**Data set: crystals of space group I4/mcm that contain tellurium and their lattice parameter a and band gap**

The lattice parameter a and band gap of 15 crystals of space group I4/mcm that contain tellurium are given below. These values come from calculations with PBEsol in the unnamed plane-wave code.

```
crystal  a (Å)  band gap (eV)
LuAgTe2   7.04           0.00
GaAuTe2   7.29           0.00
LuInTe2   8.12           0.00
YTlTe2    8.16           0.47
NaInTe2   8.22           0.54
GaInTe2   8.26           0.00
LuTlTe2   8.28           0.89
TlBiTe2   8.32           0.00
AlInTe2   8.32           0.00
InTe      8.33           0.00
InTlTe2   8.40           0.16
KLuTe2    8.53           1.51
KInTe2    8.55           0.92
RbInTe2   8.76           1.03
RbLuTe2   8.79           1.64
```

There is a general trend between the band gap and the lattice parameter a. It is not strict, but a larger band gap mostly means a larger lattice parameter a. An example against the trend is YTlTe2 compared with InTe. With 0.47 eV against 0.00 eV, YTlTe2 has the larger band gap. Its lattice parameter a, however, is smaller: 8.16 Å against 8.33 Å. We find the same kind of exception for NaInTe2 and TlBiTe2. Here NaInTe2 has the larger band gap, 0.54 eV compared with 0.00 eV. Its lattice parameter a should then follow the tendency. Instead, the lattice parameter a of NaInTe2 is smaller, at 8.22 Å compared with 8.32 Å for TlBiTe2.